## Computed formation energy, mean nearest-neighbour distance and band gap for crystals that contain oxygen

For 13 crystals that contain oxygen, the formation energy, mean nearest-neighbour distance and band gap were calculated with LDA using VASP 6.6.1. The results are tabulated below.

| crystal | structure | formation energy (eV/atom) | mean nearest-neighbour distance (Å) | band gap (eV) |
|---|---|---|---|---|
| Hf4TiWSi2O16 | P-4m2 | −3.35 | 1.79 | 0.00 |
| LiLaNb2O7 | I-4m2 | −3.21 | 1.99 | 1.55 |
| Ta2O5 | Pmm2 | −3.17 | 1.92 | 1.96 |
| TiNb2VO8 | Cm | −3.01 | 1.88 | 0.00 |
| CaZnSi2O6 | C2/c | −3.00 | 1.73 | 4.24 |
| Zr2GeSnO8 | Immm | −2.89 | 1.96 | 1.84 |
| TaAlSiGeO8 | I-4m2 | −2.87 | 1.72 | 3.73 |
| ZrGeO4 | I-4m2 | −2.84 | 1.92 | 3.25 |
| SrRuO3 | cubic perovskite | −2.19 | 2.10 | 0.00 |
| Rb2Sn2O3 | R-3m | −1.69 | 2.31 | 0.75 |
| ZnCd3O4 | Cm | −1.31 | 2.05 | 0.00 |
| GaBiTeO2 | I4mm | −1.09 | 2.32 | 0.00 |
| Ta4Se7O | P3m1 | −1.00 | 2.49 | 0.00 |

The highest formation energy in the table belonged to Ta4Se7O (−1.00 eV/atom), the lowest to Hf4TiWSi2O16 (−3.35 eV/atom). Where the mean nearest-neighbour distance was larger, the formation energy was usually higher too. LiLaNb2O7 (mean nearest-neighbour distance 1.99 Å, formation energy −3.21 eV/atom) and TaAlSiGeO8 (mean nearest-neighbour distance 1.72 Å, formation energy −2.87 eV/atom) did not fit: the crystal with the larger mean nearest-neighbour distance had the lower formation energy.